## Ionisation energy, band gap and electron affinity of sheets that contain oxygen from calculation

Using GPAW, we computed the ionisation energy, band gap and electron affinity of 11 sheets that contain oxygen at the HSE06@PBE level. The results are listed in the table. The structures entering the calculations were taken from an earlier relaxation with rev-vdW-DF2.

```
crystal          form  ionisation energy (eV)  band gap (eV)  electron affinity (eV)
SnSO4        2 layers                     8.8          5.031                   3.814
LiH2NO3      2 layers                     6.9          4.443                   2.486
ZnPtO2       3 layers                     6.8          2.179                   4.576
Pb3SO6   single layer                     6.8          3.740                   3.011
LiHO     single layer                     6.6          5.598                   0.973
PdSeO3   single layer                     6.3          2.578                   3.753
GeSnO2   single layer                     6.2          2.561                   3.675
CdH2O2       3 layers                     5.6          3.447                   2.164
HfSnO3       2 layers                     5.6          3.454                   2.102
MgSnO2       3 layers                     5.4          1.924                   3.519
SnPbO2       4 layers                     5.2          1.434                   3.730
```

For the majority of entries, a crystal whose ionisation energy is higher than that of another also has a larger band gap. Comparing ZnPtO2 and HfSnO3 shows a deviation from this behaviour, since ZnPtO2 combines a higher ionisation energy (6.8 eV against 5.6 eV) with a band gap that is smaller (2.179 eV against 3.454 eV). Values of the ionisation energy span the interval between 5.2 eV, found for SnPbO2, and 8.8 eV, found for SnSO4.